Table of surface energy and work function: films with (110) faces

I used GPAW with LDA to calculate the surface energy and work function of the 13 films with (110) faces in this table.

| crystal | crystal structure | film | surface energy (J/m²) | work function (eV) |
|---|---|---|---|---|
| WMoSi4(110) | P4/mmm | 9.0 Å | 2.54 | 4.5 |
| CoOsSb4(110) | P2/m | 8.5 Å | 1.16 | 4.8 |
| PbSe(110) | rock salt | 6.4 Å | 0.66 | 4.5 |
| Au(110) | fcc | 22.9 Å | 1.84 | 5.0 |
| Al2Ru(110) | antifluorite | 10.2 Å | 1.71 | 4.6 |
| HfTiN2(110) | P4/mmm | 6.5 Å | 1.74 | 2.7 |
| NbAs(110) | I4_1md | 6.1 Å | 2.29 | 4.1 |
| Si2Sn(110) | I4_1/amd | 3.5 Å | 1.04 | 4.6 |
| MnCrGa2(110) | Heusler | 6.2 Å | 1.83 | 4.9 |
| WSi2(110) | I4/mmm | 11.3 Å | 2.61 | 4.6 |
| Al2CuAg(110) | P4mm | 6.0 Å | 1.28 | 4.6 |
| AlRe2B2(110) | Cmmm | 11.7 Å | 3.19 | 5.1 |
| HfTi2N2O(110) | I4mm | 6.5 Å | 1.58 | 2.7 |

Of all entries, AlRe2B2(110) comes out with the highest surface energy (3.19 J/m²). The lowest surface energy is that of PbSe(110), at 0.66 J/m². I see no clear relation between surface energy and work function in this table. The surface energy is almost equal for Al2Ru(110) and HfTiN2(110), 1.71 J/m² against 1.74 J/m², yet the work function differs clearly, 4.6 eV against 2.7 eV.